The mean nearest-neighbour distance, work function and density of states near the Fermi level of films that contain molybdenum from calculation

Here we turn to 15 films that contain molybdenum. Their mean nearest-neighbour distance, work function and density of states near the Fermi level, as listed in the table, come from calculations with PBE performed in Quantum ESPRESSO 7.5.

```
crystal           crystal structure                    film  mean nearest-neighbour distance (Å)  work function (eV)  DOS within 0.2 eV of the Fermi level (states/eV per atom)
TiNb2MoN4(11-20)              P-6m2                   4.4 Å                               2.0395                3.57                                                      0.519
ZrMoN2(11-20)                 P-6m2                   6.0 Å                               2.0698                3.58                                                      0.885
NbMo(100)                      Cmmm                  11.3 Å                               2.7117                3.76                                                      1.286
NbMo2(0001)               CdI2 type                  14.0 Å                               2.6692                3.90                                                      0.819
Ta2WMo3(100)                      –  10 Å, W at the surface                               2.6711                3.93                                                      1.413
NbMo2N3(11-20)                    –  9 Å, Nb at the surface                               2.1319                3.97                                                      0.650
WMo3(0001)                     R-3m                   5.5 Å                               2.5329                4.04                                                      1.112
Mo2C(010)                      Pbcn                  12.1 Å                               2.0826                4.13                                                      0.658
TaMo2(110)                     Fmmm                   3.9 Å                               2.5026                4.18                                                      1.256
MoN(11-20)                  WC type                   5.7 Å                               2.0891                4.36                                                      0.478
WMoSi4(010)                    Pmmn                  11.8 Å                               2.5640                4.47                                                      0.424
Mo3B2(100)                   P4/mbm                   6.0 Å                               2.0975                4.51                                                      0.501
WMoC2(10-10)                  P-3m1                  10.1 Å                               2.1543                4.57                                                      0.377
MoP(11-20)                  WC type                   4.9 Å                               2.4094                4.71                                                      0.392
MoB4(110)                      Immm                   7.6 Å                               1.8251                5.01                                                      0.269
```

The density of states near the Fermi level ranges from 0.269 states/eV per atom for MoB4(110) to 1.413 states/eV per atom for Ta2WMo3(100). Where the density of states near the Fermi level is higher, the work function is usually smaller. Counter to this trend, the density of states near the Fermi level of TaMo2(110) (1.256 states/eV per atom) is higher than that of TiNb2MoN4(11-20) (0.519 states/eV per atom), and yet the work function of TaMo2(110) (4.18 eV) is larger than that of TiNb2MoN4(11-20) (3.57 eV). In the case of Ta2WMo3(100) and ZrMoN2(11-20), the trend fails as well. With 1.413 states/eV per atom, the density of states near the Fermi level of Ta2WMo3(100) is higher than that of ZrMoN2(11-20) (0.885 states/eV per atom), whereas the work function of Ta2WMo3(100), at 3.93 eV, is larger than the 3.58 eV of ZrMoN2(11-20).